Below are the density and volume per atom of 10 crystals that contain zirconium. All values were calculated with PET-MAD-S 1.6 in UPET.

```
crystal               structure  density (g/cm³)  volume per atom (Å³)
ZrSi2                      Fddd            4.897                 16.66
ZrC                   rock salt            6.505                 13.18
ZrHfTi2Ir4Si4                Pm           11.337                 15.22
ZrTiTaN3                   P3m1            9.298                 10.78
BaSrZr2O6                  Imm2            5.814                 14.38
BaZrS3         cubic perovskite            4.239                 25.44
ZrTi                    WC type            5.591                 20.65
Zr2Ta4WC7                    Cm           12.122                 11.49
Ba2ZrTiO6                  Pmm2            6.061                 13.97
Zr2HfN4                    Imma            7.398                 13.37
```

- Where the volume per atom was larger, the density was usually lower.
- A counterexample was ZrHfTi2Ir4Si4 compared with ZrC. Its volume per atom of 15.22 Å³ exceeded the 13.18 Å³ of ZrC, but its density of 11.337 g/cm³ was higher than the 6.505 g/cm³ of ZrC.
- Its atoms being heavier on average (103.89 u against 51.62 u), ZrHfTi2Ir4Si4 ended up denser than ZrC despite taking more volume per atom.
- At the top of the range in volume per atom stood BaZrS3 with 25.44 Å³, and at the bottom ZrTiTaN3 with 10.78 Å³.